Calculated bulk moduli of crystals of two elements

For 17 crystals of two elements, the bulk moduli were calculated with Hartree–Fock, using the unnamed code, and the results are collected in the following table. It should be kept in mind that the mean atomic mass depends only on the formula and is not a computed result.

```
crystal               mean atomic mass (u)  bulk modulus (GPa)
Li2S (antifluorite)                  15.31                  40
Na2S (antifluorite)                  26.01                  28
K2O (antifluorite)                   31.40                  32
CoSi2 (fluorite)                     38.37                 190
FeAl (CsCl type)                     41.41                  77
Li2Te (antifluorite)                 47.16                  24
NaBr (rock salt)                     51.45                  18
ZrN (rock salt)                      52.62                 276
RuAl (CsCl type)                     64.03                 226
InN (zinc blende)                    64.41                 163
CuZn (CsCl type)                     64.46                  53
LiI (rock salt)                      66.92                  16
PbF2 (fluorite)                      81.73                  65
PtAl2 (fluorite)                     83.01                 131
ZnTe (zinc blende)                   96.49                  44
PdIn (CsCl type)                    110.62                 100
AuZn (CsCl type)                    131.18                  81
```

For the crystals listed here, the bulk modulus cannot be predicted from the mean atomic mass in any clear way. With mean atomic mass values of 64.41 u and 64.46 u, InN and CuZn are nearly matched, but the bulk modulus of InN (163 GPa) differs clearly from that of CuZn (53 GPa). The bulk modulus ranges from 16 GPa for LiI to 276 GPa for ZrN.